## Films that contain nickel: calculated surface energy, density of states near the Fermi level and work function

In what follows, 12 films that contain nickel are compared by their surface energy, density of states near the Fermi level and work function, all calculated with PBEsol in VASP.

```
crystal          crystal structure    film  surface energy (J/m²)  DOS within 0.2 eV of the Fermi level (states/eV per atom)  work function (eV)
Ni2Cu3(001)                   C2/m  15.9 Å                    2.6                                                       0.88                4.80
In3Ni2(0001)                 P-3m1  21.1 Å                    1.2                                                       0.33                4.24
TaNiSi(110)           half-Heusler   9.9 Å                    2.1                                                       0.39                4.80
Mn2ZnNi(110)                P4/mmm   4.1 Å                    1.8                                                       0.68                4.57
CoNiSiGe(010)               Pmc2_1  11.7 Å                    2.2                                                       0.36                4.35
Ti2Ni2SiGe(010)             P2_1/m   7.3 Å                    2.6                                                       1.03                4.50
NiAs2(001)                    Pnnm   5.4 Å                    1.3                                                       0.55                4.91
KNi2Se2(101)                I4/mmm  11.1 Å                    0.5                                                       1.08                4.28
CoNiSi2(100)                Pmn2_1   7.8 Å                    2.3                                                       0.49                4.71
NiMo(101)                   P4/mmm   8.6 Å                    2.6                                                       1.00                4.94
NiPdSi(010)                   Amm2  22.5 Å                    1.8                                                       0.30                4.94
AlNi(11-20)                   P3m1   6.8 Å                    1.6                                                       0.68                4.40
```

Across the table, the density of states near the Fermi level is highest for KNi2Se2(101) (1.08 states/eV per atom) and lowest for NiPdSi(010) (0.30 states/eV per atom). Here the density of states near the Fermi level and the surface energy appear to vary independently of each other.